Films with (11-20) faces: minimum direct gap and ionisation energy

Below you will find 7 films with (11-20) faces. Their minimum direct gap and ionisation energy were computed with r2SCAN+D3(BJ)-ATM in the unnamed plane-wave code. The geometries come from an earlier relaxation with r2SCAN.

| crystal | crystal structure | film | minimum direct gap (eV) | ionisation energy (eV) |
|---|---|---|---|---|
| LiNbO2(11-20) | P6_3/mmc | 7.2 Å | 0.55 | 3.028 |
| AlGa4As5(11-20) | R3m | 8.0 Å | 1.77 | 5.306 |
| Cd3Hg2Se2S3(11-20) | R3m | 4.3 Å | 1.91 | 5.869 |
| AlGa2AsP2(11-20) | P3m1 | 3.9 Å | 2.39 | 5.870 |
| ZnCdSe2(11-20) | P3m1 | 6.2 Å | 2.37 | 6.094 |
| GaInS3(11-20) | R3c | 12.7 Å | 1.83 | 6.929 |
| TiO2(11-20) | P6_222 | 12.4 Å | 3.65 | 7.625 |

TiO2(11-20) comes out on top in ionisation energy, at 7.625 eV, while LiNbO2(11-20) sits at the bottom with 3.028 eV. Crystals with a larger minimum direct gap tend to have a higher ionisation energy as well, though not in every case. Not every pair follows this. For AlGa2AsP2(11-20) the minimum direct gap is 2.39 eV and the ionisation energy is 5.870 eV. For GaInS3(11-20) they are 1.83 eV and 6.929 eV. So the larger minimum direct gap here comes with the lower ionisation energy.